### Lattice parameters a of crystals of space group P6_3mc that contain tin

This table holds calculated lattice parameters a for 16 crystals of space group P6_3mc that contain tin. The calculations used PET-OMAD-S and were run in UPET. The mean atomic mass needs no calculation. It is fixed by the formula.

\begin{tabular}{lrr}
\hline
crystal & a (Å) & mean atomic mass (u) \\
\hline
LuAuSn & 4.6139 & 163.55 \\
YAuSn & 4.6371 & 134.86 \\
KSnBi & 4.5121 & 122.26 \\
LuCuSn & 4.4622 & 119.08 \\
YAgSn & 4.6624 & 105.16 \\
CsSnP & 4.0922 & 94.20 \\
KSnSb & 4.3949 & 93.19 \\
NaSnSb & 4.2646 & 87.82 \\
KSnAs & 4.1297 & 77.58 \\
GeSn3C2 & 3.7237 & 75.46 \\
NaSnAs & 4.0017 & 72.21 \\
SnC & 3.5583 & 65.36 \\
KSnP & 3.9899 & 62.93 \\
NaSnP & 3.8680 & 57.56 \\
NaSnN & 3.3213 & 51.90 \\
SiSnC2 & 3.3199 & 42.70 \\
\hline
\end{tabular}

For YAgSn the lattice parameter a is 4.6624 Å, the largest value here. For SiSnC2 it is 3.3199 Å, the smallest value. The mean atomic mass and the lattice parameter a tend to increase together in this table. Compare LuAuSn with YAgSn. The mean atomic mass is 163.55 u for LuAuSn and 105.16 u for YAgSn. The lattice parameter a is 4.6139 Å for LuAuSn and 4.6624 Å for YAgSn, so LuAuSn has the smaller lattice parameter a despite its higher mean atomic mass. Down the group, with only one element changed, the lattice parameter a rises steadily: NaSnN 3.3213 Å, NaSnP 3.8680 Å, NaSnAs 4.0017 Å, NaSnSb 4.2646 Å.